Listed below are 10 point defects in crystals that contain phosphorus together with their maximum gap near the Fermi level and defect formation energy. These values were obtained from calculations with r2SCAN performed in the unnamed code.

| crystal | crystal structure | defect | max. gap near the Fermi level (eV) | defect formation energy (eV) |
|---|---|---|---|---|
| Al2GaIn2P5 | R3m | Al interstitial, cell of 31 atoms | 1.243 | 3.274 |
| Ga2InP3 | P6_3mc | Ga-on-P antisite (next to 4 Ga), cell of 36 atoms | 0.594 | 2.602 |
| Ga2In4As3P3 | Cm | Ga-on-In antisite (site 3 of 4), cell of 36 atoms | 0.644 | -0.206 |
| Al4Ga3AsP6 | R3m | Cu interstitial, cell of 57 atoms | 1.017 | 2.082 |
| Al2Ga4P5N | C2 | Al interstitial, cell of 37 atoms | 0.857 | 3.376 |
| Ga4P3N | P-4m2 | P vacancy (site 1 of 2), cell of 31 atoms | 0.501 | 3.390 |
| GaIn5Sb2P4 | C222 | Sb-on-P antisite, cell of 24 atoms | 0.387 | 0.464 |
| In4PN3 | P-43m | P interstitial, cell of 33 atoms | 0.322 | 1.772 |
| Al2InAs2P | P3m1 | P-on-As antisite (next to 3 Al and 1 In), cell of 54 atoms | 1.819 | -0.082 |
| AlGa3P2N2 | Cm | Al vacancy, cell of 31 atoms | 0.347 | 4.346 |

The maximum gap near the Fermi level did not follow the defect formation energy in any recognizable way among these crystals. Among these crystals, the Ga-on-In antisite in Ga2In4As3P3 had the lowest defect formation energy (-0.206 eV) and the Al vacancy in AlGa3P2N2 the highest (4.346 eV). Only neutral defects were considered, and the pure elements served as the reservoir for exchanged atoms.